Volume per atom and density for a set of crystals that contain carbon

Calculations with MACE-MPA-0 in MACE 0.3.16 gave the volume per atom and density of 12 crystals that contain carbon, which are listed in the table. The mean atomic mass in the table was not a result of the calculations but followed from the formula.

| crystal | structure | volume per atom (Å³) | density (g/cm³) | mean atomic mass (u) |
|---|---|---|---|---|
| Si3C5 | P-43m | 9.44 | 3.2 | 18 |
| Ti8C5 | R-3m | 12.38 | 4.6 | 34 |
| Si2Ge3C3 | Pm | 13.92 | 4.6 | 39 |
| SiGe3C4 | P-43m | 11.94 | 5.1 | 37 |
| ZrTiC | R3m | 15.12 | 5.5 | 50 |
| Cr3Ga2Fe3C2 | P-4m2 | 11.20 | 7.2 | 49 |
| HfTi2C3 | P-3m1 | 11.03 | 7.8 | 52 |
| Nb3CN2 | Pmmm | 11.15 | 7.9 | 53 |
| TaNbSiC | Pmm2 | 14.53 | 9.0 | 78 |
| Hf2Ti2WC5 | R3m | 11.19 | 10.3 | 70 |
| TiTa2CN2 | Pm | 11.37 | 11.0 | 75 |
| Ta3NbC4 | C2/m | 11.25 | 12.6 | 85 |

Of all entries, ZrTiC had the largest volume per atom, at 15.12 Å³, and Si3C5 the smallest, at 9.44 Å³. The density and the volume per atom showed no clear relation in this table. All densities in this data set follow from the mean atomic mass in u divided by the volume per atom in Å³, times 1.6605 to convert to g/cm³.